# The electron affinity and minimum direct gap of films that contain phosphorus

The 13 films that contain phosphorus in the following table are characterised by their electron affinity and minimum direct gap, each value being the result of a calculation with r2SCAN in VASP 6.6.1. Before these calculations were made, the structures had been relaxed with a different method, PBEsol.

| crystal | crystal structure | film | electron affinity (eV) | minimum direct gap (eV) |
|---|---|---|---|---|
| CdGeP2(110) | I-42d | 4.0 Å | 4.38 | 1.47 |
| GaInSbP(11-20) | P3m1 | 8.4 Å | 3.86 | 1.29 |
| K4HgP2(11-20) | R-3m | 8.4 Å | 2.14 | 0.69 |
| Al5As4P(100) | I-4 | 17.8 Å | 4.43 | 0.79 |
| AlP(110) | zinc blende | 9.7 Å | 4.69 | 1.58 |
| Al2PN(11-20) | R3m | 10.3 Å | 3.93 | 1.21 |
| Cd2PI(11-20) | R3m | 6.5 Å | 3.60 | 1.95 |
| AlPS4(100) | I-4 | 8.3 Å | 4.39 | 2.49 |
| GaPO4(100) | I-4 | 4.9 Å | 4.98 | 3.63 |
| Al5AsP2N2(11-20) | R3m | 3.6 Å | 3.49 | 2.20 |
| In2SbP(11-20) | P3m1 | 8.7 Å | 3.75 | 1.41 |
| Al4InAs2P3(100) | Imm2 | 4.0 Å | 3.67 | 2.26 |
| AlGaIn3P5(010) | Imm2 | 8.1 Å | 4.08 | 1.78 |

The electron affinities range from 2.14 eV for K4HgP2(11-20) up to 4.98 eV for GaPO4(100). In this table the electron affinity does not follow the minimum direct gap in any evident manner.